Each of the 10 crystals that contain gallium in the table was calculated with SevenNet-l3i5 using SevenNet, and the columns give their formation energy and maximum zone-centre phonon frequency without LO shift.

```
crystal   structure  formation energy (eV/atom)  max. phonon at Γ, no LO shift (cm⁻¹)
Al2GaBN4         Cm                     −0.9147                                829.94
GaBiO3         Imma                     −1.4590                                631.09
CaGaO        P4/nmm                     −1.7865                                446.65
GaNi5As      P4/mmm                     −0.2770                                274.39
LaGaGe       I4_1md                     −0.7617                                229.90
CaZn2Ga2     P4/nmm                     −0.3504                                228.64
GaInAs2       P-4m2                     −0.2817                                218.03
GaRu6Sn       P-6m2                      0.1012                                217.47
AlGaBi2        P3m1                      0.0546                                202.16
KZn2Ga2      P4/nmm                     −0.0806                                137.17
```

On the whole, the maximum zone-centre phonon frequency without LO shift is lower where the formation energy is higher. Al2GaBN4 and CaGaO show that the rule can fail. The formation energy is higher for Al2GaBN4 (−0.9147 eV/atom) than for CaGaO (−1.7865 eV/atom), whereas the maximum zone-centre phonon frequency without LO shift is higher for Al2GaBN4 (829.94 cm⁻¹) than for CaGaO (446.65 cm⁻¹). Of the crystals listed, GaRu6Sn has the highest formation energy, 0.1012 eV/atom, and CaGaO the lowest, −1.7865 eV/atom.